# Films that contain aluminium: minimum direct gap, ionisation energy and electron affinity

Calculations with optB86b-vdW in VASP gave the minimum direct gap, ionisation energy and electron affinity of the 12 films that contain aluminium in this table. Before these calculations, the crystal structures were relaxed with PBEsol.

<table>
<tr><th>crystal</th><th>crystal structure</th><th>film</th><th>minimum direct gap (eV)</th><th>ionisation energy (eV)</th><th>electron affinity (eV)</th></tr>
<tr><td>NaAlO2(11-20)</td><td>R-3m</td><td>4.3 Å</td><td>2.222</td><td>4.851</td><td>2.63</td></tr>
<tr><td>AlSb(110)</td><td>zinc blende</td><td>17.5 Å</td><td>1.237</td><td>4.960</td><td>4.32</td></tr>
<tr><td>AlInAs2(11-20)</td><td>R3m</td><td>12.5 Å</td><td>1.097</td><td>5.228</td><td>4.20</td></tr>
<tr><td>Zn7Al7P5S7N2(11-20)</td><td>–</td><td>13 Å, N at the surface</td><td>1.761</td><td>5.522</td><td>3.79</td></tr>
<tr><td>Zn7Al7Sb2P5S7(11-20)</td><td>–</td><td>13 Å, Sb at the surface</td><td>1.720</td><td>5.590</td><td>4.05</td></tr>
<tr><td>AlTlAsP(11-20)</td><td>P3m1</td><td>4.1 Å</td><td>1.871</td><td>5.595</td><td>3.97</td></tr>
<tr><td>Al6SbAsP4(100)</td><td>–</td><td>8 Å, Sb at the surface</td><td>1.497</td><td>5.626</td><td>4.43</td></tr>
<tr><td>Al3AsP2(100)</td><td>–</td><td>8 Å, As at the surface</td><td>1.606</td><td>5.783</td><td>4.48</td></tr>
<tr><td>AlIn2Cu3O6(100)</td><td>–</td><td>14 Å, O at the surface</td><td>0.203</td><td>5.887</td><td>5.68</td></tr>
<tr><td>Zn7Al7As2P5S7(11-20)</td><td>–</td><td>13 Å, As at the surface</td><td>2.061</td><td>5.889</td><td>4.12</td></tr>
<tr><td>AlP(11-20)</td><td>wurtzite</td><td>9.7 Å</td><td>1.931</td><td>5.934</td><td>4.06</td></tr>
<tr><td>ZnAlPS(11-20)</td><td>–</td><td>13 Å, P at the surface</td><td>2.056</td><td>5.963</td><td>4.17</td></tr>
</table>

The largest minimum direct gap belongs to NaAlO2(11-20), at 2.222 eV, and the smallest minimum direct gap to AlIn2Cu3O6(100), at 0.203 eV. As a tendency, the electron affinity is smaller where the minimum direct gap is larger. An exception: Zn7Al7As2P5S7(11-20) has a larger minimum direct gap than Zn7Al7P5S7N2(11-20) (2.061 eV against 1.761 eV), and still its electron affinity of 4.12 eV is larger than that of Zn7Al7P5S7N2(11-20), 3.79 eV. Averaged over the 8 crystals that contain phosphorus, the minimum direct gap is 1.813 eV, against 1.190 eV for the others.